**Density of states near the Fermi level and volume per atom in a set of crystals of space group I-4m2**

For 13 crystals of space group I-4m2 we calculated the density of states near the Fermi level and volume per atom with PBE, using VASP, and the results are collected in the following table. The column with the mean atomic mass needs no calculation, since the formula fixes it.

```
crystal,DOS within 0.2 eV of the Fermi level (states/eV per atom),mean atomic mass (u),volume per atom (Å³)
Tl5BiSb4,0.2,171.8,39.9
Al3Sb2N,0.2,56.4,21.6
TaNbO4,0.3,56.3,12.0
In5Sb3N2,0.4,96.7,26.9
WSiO4,0.5,46.0,11.0
RbFeNiAs2,0.5,70.0,21.1
FeNiB2,0.6,34.0,8.0
GaPb,0.6,138.5,26.7
TiNiRuSi2,0.6,52.8,14.1
CaFeCoSb2,0.9,79.7,20.7
LaMnCrGe2,0.9,78.2,18.9
TiAgRu2,1.1,89.5,15.0
SmGa3Cu,1.8,84.6,19.2
```

- On the whole, the mean atomic mass goes up with the volume per atom: where the volume per atom is larger, the mean atomic mass tends to be higher too.
- Al3Sb2N and TiAgRu2 go against this. Although Al3Sb2N has the larger volume per atom of the two, 21.6 Å³ against 15.0 Å³, its mean atomic mass is lower, 56.4 u against 89.5 u.
- Among the crystals that contain antimony, 4 in all, the mean volume per atom is 27.3 Å³, while the remaining crystals average 16.2 Å³.
- The volume per atom spans from 8.0 Å³ for FeNiB2 to 39.9 Å³ for Tl5BiSb4.

Volumes calculated with PBE tend to be a little larger than measured, which makes the densities slightly too low.